Calculated volume per atom and maximum zone-centre phonon frequency without LO shift of crystals that contain aluminium

The table lists 13 crystals that contain aluminium with their volume per atom and maximum zone-centre phonon frequency without LO shift, all calculated with PET-OMat-S in UPET 0.3.1.

| crystal | volume per atom (Å³) | max. phonon at Γ, no LO shift (cm⁻¹) |
|---|---|---|
| Al2GaPd2Pt (Cmmm) | 14.807 | 287.5 |
| Al7Ag (Fm-3m) | 16.624 | 308.4 |
| Al2NiAgRu (I4mm) | 13.924 | 334.8 |
| TaAl12 (Im-3) | 17.337 | 335.8 |
| TaAl2Rh (P4/mmm) | 15.394 | 344.1 |
| Al2Co (CdI2 type) | 13.650 | 344.4 |
| Al5NiCu2 (Pmm2) | 13.971 | 353.2 |
| Al4CoPtRu2 (P4/mmm) | 13.351 | 385.1 |
| Al2Co2NiCu (P-4m2) | 14.346 | 397.7 |
| Al2Ga2In3P7 (R3m) | 23.180 | 439.3 |
| Nb3AlCN3 (Pmm2) | 10.665 | 632.2 |
| Al2Ga3P4N (R3m) | 18.953 | 675.2 |
| MgAlB2C2 (Pmm2) | 10.699 | 1285.9 |

Of the crystals in the table, MgAlB2C2 has the highest maximum zone-centre phonon frequency without LO shift, 1285.9 cm⁻¹, and Al2GaPd2Pt the lowest, 287.5 cm⁻¹. Sorted by maximum zone-centre phonon frequency without LO shift, the crystals show no clear pattern in their volumes per atom.

These calculations say nothing about whether each crystal can be made, and some of them exist only on paper.